### Table of band gaps for crystals that contain phosphorus

The following table gives calculated values for 7 crystals that contain phosphorus: the band gaps, obtained with G0W0@PBE in VASP 6.6.1. Before these calculations, the structures had been relaxed with PBE. Note on the mass column: these values follow from the formulas and are not calculated results.

| crystal | structure | band gap (eV) | mean atomic mass (u) |
|---|---|---|---|
| BPO4 | I-4 | 10.306 | 18 |
| AlGa3P4 | P-43m | 2.078 | 45 |
| Al2GaAs2P | I-4m2 | 2.031 | 51 |
| Ga3InP4 | P-43m | 1.711 | 56 |
| Ga6As5P | Cm | 1.119 | 69 |
| AlGa3Sb2P2 | Amm2 | 0.725 | 68 |
| Hf2P2S | P-3m1 | 0.324 | 90 |

On the whole, the mean atomic mass and the band gap move in opposite directions: where the mean atomic mass is higher, the band gap is mostly smaller. Compare Ga6As5P with AlGa3Sb2P2: the mean atomic mass is higher for Ga6As5P (69 u) than for AlGa3Sb2P2 (68 u), while the band gap of Ga6As5P (1.119 eV) is larger than that of AlGa3Sb2P2 (0.725 eV). This is an exception to the tendency. No crystal in the table has a band gap above that of BPO4, which is 10.306 eV, and none has one below that of Hf2P2S, which is 0.324 eV.